**Films that contain nickel and their mean nearest-neighbour distance, work function and density of states near the Fermi level**

The mean nearest-neighbour distance, work function and density of states near the Fermi level in this table came from PBE calculations run in VASP 6.6.1, one for each of the 10 films that contain nickel.

| crystal | crystal structure | film | mean nearest-neighbour distance (Å) | work function (eV) | DOS within 0.2 eV of the Fermi level (states/eV per atom) |
|---|---|---|---|---|---|
| Ni2B(101) | I4/mcm | 8.1 Å | 2.0470 | 4.8 | 0.635 |
| FeNi4(100) | C2/m | 3.6 Å | 2.3969 | 4.9 | 1.567 |
| Co2NiSiGe(11-20) | P-6m2 | 3.8 Å | 2.2973 | 4.6 | 1.016 |
| NiSb2(100) | – | 10 Å, Sb at the surface | 2.5024 | 4.4 | 0.352 |
| Ni3Bi4(001) | C2/m | 5.5 Å | 2.6604 | 3.9 | 0.574 |
| NiPdPt2(110) | Pmmm | 6.7 Å | 2.6634 | 5.4 | 1.769 |
| Al2Ni(001) | – | 12 Å, Al at the surface | 2.5631 | 4.1 | 0.490 |
| Ni4W(001) | I4/m | 5.3 Å | 2.4580 | 4.8 | 1.105 |
| Ni5Ru3W2(110) | – | 9 Å, W at the surface | 2.5368 | 4.7 | 1.318 |
| BaNi2As2(100) | I4/mmm | 8.3 Å | 2.5290 | 3.7 | 0.865 |

On the whole, work function and density of states near the Fermi level moved together here. Where the work function was larger, the density of states near the Fermi level was mostly higher. An exception we marked was NiSb2(100). Its work function of 4.4 eV was larger than the 3.7 eV of BaNi2As2(100), but its density of states near the Fermi level of 0.352 states/eV per atom came out lower than the 0.865 states/eV per atom of BaNi2As2(100).